Calculated minimum optical phonon frequency and maximum zone-centre phonon frequency without LO shift for crystals of three elements

The following minimum optical phonon frequency and maximum zone-centre phonon frequency without LO shift values were obtained from Quantum ESPRESSO 7.5 calculations with LDA. The set comprised 7 crystals of three elements. No calculation was needed for the mean atomic mass, which followed from the formula.

| crystal | structure | mean atomic mass (u) | min. optical phonon at Γ (cm⁻¹) | max. phonon at Γ, no LO shift (cm⁻¹) |
|---|---|---|---|---|
| MgBe2N2 | P-3m1 | 14.1 | 335 | 810 |
| MgBe2As2 | P-3m1 | 38.4 | 99 | 488 |
| Al3P2N | P3m1 | 26.2 | 88 | 682 |
| Cd2HgF6 | Immm | 59.9 | 80 | 391 |
| Mg2TeS | P3m1 | 52.1 | 60 | 352 |
| Ga4SbP3 | Amm2 | 61.7 | 40 | 363 |
| Cd2TeS | P3m1 | 96.1 | 30 | 269 |

Crystals with a higher minimum optical phonon frequency generally had a higher maximum zone-centre phonon frequency without LO shift as well. Against the tendency, MgBe2As2 shows a higher minimum optical phonon frequency than Al3P2N (99 cm⁻¹ vs. 88 cm⁻¹), while its maximum zone-centre phonon frequency without LO shift is lower (488 cm⁻¹ vs. 682 cm⁻¹). The highest minimum optical phonon frequency in the table belonged to MgBe2N2, at 335 cm⁻¹, and the lowest to Cd2TeS, at 30 cm⁻¹.